For 12 crystals of the CsCl type, the table gives the mean nearest-neighbour distance and density as calculated with PW91 using GPAW. No calculation is needed for the mean atomic mass, which the formula fixes.

| crystal | mean nearest-neighbour distance (Å) | mean atomic mass (u) | density (g/cm³) |
|---|---|---|---|
| TiNi | 2.6045 | 53.28 | 6.5 |
| AuPd | 2.7969 | 151.69 | 15.0 |
| KI | 3.7510 | 83.00 | 3.4 |
| InW | 2.8692 | 149.33 | 13.6 |
| CsBr | 3.7919 | 106.41 | 4.2 |
| BePd | 2.4542 | 57.72 | 8.4 |
| RbI | 3.8786 | 106.18 | 3.9 |
| CaAg | 3.2127 | 73.97 | 4.8 |
| SrTl | 3.5526 | 146.00 | 7.0 |
| CsI | 4.0326 | 129.91 | 4.3 |
| TaIn | 2.9417 | 147.88 | 12.5 |
| LaZn | 3.2544 | 102.14 | 6.4 |

Of the crystals listed, CsI has the largest mean nearest-neighbour distance, at 4.0326 Å, and BePd the smallest, at 2.4542 Å. In most cases, a crystal with a larger mean nearest-neighbour distance has a lower density. One exception is CsI. It has a larger mean nearest-neighbour distance than KI, 4.0326 Å against 3.7510 Å, but a higher density, 4.3 g/cm³ against 3.4 g/cm³. Likewise, TaIn does not follow the tendency relative to TiNi. Its mean nearest-neighbour distance is larger (2.9417 Å against 2.6045 Å), and its density is nevertheless higher (12.5 g/cm³ against 6.5 g/cm³). The series KI 3.7510 Å, RbI 3.8786 Å, CsI 4.0326 Å changes a single element down its group, and the mean nearest-neighbour distance increases throughout.